## Calculated defect formation energy, maximum atomic spin moment and gap between filled and empty levels for point defects in crystals that contain nitrogen

The 8 point defects in crystals that contain nitrogen in the table come with their defect formation energy, maximum atomic spin moment and gap between filled and empty levels. These are PBEsol results from SIESTA.

```
crystal,crystal structure,defect,defect formation energy (eV),max. spin moment of an atom (μB),gap between filled and empty levels (eV)
Si2GeN4,P2_1/m,"Si vacancy (site 1 of 2), cell of 27 atoms",11.58,0.8,0.000
Mg2SiSnN4,I-4,"Mg-on-Si antisite, cell of 40 atoms",5.92,0.3,0.000
B2PN,Cm,"P vacancy (site 2 of 3), cell of 35 atoms",2.35,0.5,0.040
ZnSiN2,R3m,"Zn-on-Si antisite, cell of 28 atoms",1.81,0.0,0.000
Si3Ge3N8,Cc,"Ge vacancy (site 1 of 3), cell of 27 atoms",7.79,0.5,0.468
BC2N,P222_1,"N interstitial, −0.8% biaxial strain in the (010) plane, cell of 65 atoms",7.78,0.5,0.858
AlN,wurtzite,"N vacancy, −0.5% biaxial strain in the (0001) plane, cell of 35 atoms",6.45,0.2,0.000
Ge3N4,P6_3/m,"Ge vacancy, cell of 27 atoms",8.19,0.9,0.000
```

Of all entries, the Ge vacancy in Ge3N4 has the largest maximum atomic spin moment, 0.9 μB. The Zn-on-Si antisite in ZnSiN2 has the smallest one, 0.0 μB. Crystals with a higher defect formation energy mostly have a larger maximum atomic spin moment as well. An example against the trend: the N vacancy in AlN has a defect formation energy of 6.45 eV, the P vacancy in B2PN one of 2.35 eV. The maximum atomic spin moment of the N vacancy in AlN is 0.2 μB, which is smaller than 0.5 μB for the P vacancy in B2PN. Averaged over the 3 crystals that contain germanium, the maximum atomic spin moment is 0.7 μB. For the rest it is 0.3 μB.

We treat the defects as neutral. Defect energies refer to exchange of atoms with the pure elements.